Using SIESTA 5.4.2 at the LDA+U level, we computed the maximum atomic spin moment and maximum gap near the Fermi level of 20 point defects in crystals that contain oxygen. The table collects these results. Each crystal structure was first relaxed with r2SCAN, and the calculations started from these geometries.

```
crystal    crystal structure                               defect  max. spin moment of an atom (μB)  max. gap near the Fermi level (eV)
MnRh2O4               spinel  Rh-on-Mn antisite, cell of 28 atoms                             4.523                               0.210
ScInCu2O4              P-3m1            N-doped, cell of 32 atoms                             0.264                               0.646
Ba2CoO4                 Pnma     O interstitial, cell of 29 atoms                             3.055                               0.864
LiCoO2                  R-3m         Co vacancy, cell of 27 atoms                             0.342                               0.920
PbTiO3                  P4mm                             16.7% Ga                             0.498                               1.275
MgWO4                   P2/c           Cu-doped, cell of 24 atoms                             0.702                               1.326
SrCu2O2             I4_1/amd                                25% N                             0.352                               1.406
CoCO3                   R-3c           Cd-doped, cell of 40 atoms                             2.665                               1.675
BaCu2O2             I4_1/amd           Cs-doped, cell of 30 atoms                             0.143                               1.750
Mg3ZnO4                 C2/m           Cu-doped, cell of 32 atoms                             0.652                               1.753
TiZnO3                   R3c           Bi-doped, cell of 40 atoms                             0.151                               1.784
MgMnO2                  C2/m           Fe-doped, cell of 32 atoms                             4.590                               1.934
TiNiO3                   R-3           Ga-doped, cell of 40 atoms                             1.670                               2.373
BiVO4               I4_1/amd                                25% W                             0.440                               2.396
BaTiO3                  P4mm                               25% Mg                             0.182                               2.630
HfTiO4              P2_12_12           Nb-doped, cell of 24 atoms                             0.457                               2.713
LiNbO3                   R-3           Hg-doped, cell of 40 atoms                             0.287                               2.942
MnAl2O4               spinel           Cu-doped, cell of 28 atoms                             4.463                               2.996
YVO4                I4_1/amd           Sn-doped, cell of 36 atoms                             0.136                               3.058
MgO                rock salt           Ni-doped, cell of 54 atoms                             1.642                               3.469
```

The maximum atomic spin moment ranges from 0.136 μB for Sn-doped YVO4 to 4.590 μB for Fe-doped MgMnO2. In this table the maximum gap near the Fermi level and the maximum atomic spin moment show no clear relation to each other. Averaged over the 3 crystals that contain manganese, the maximum atomic spin moment is 4.525 μB. For the remaining crystals the average is 0.802 μB.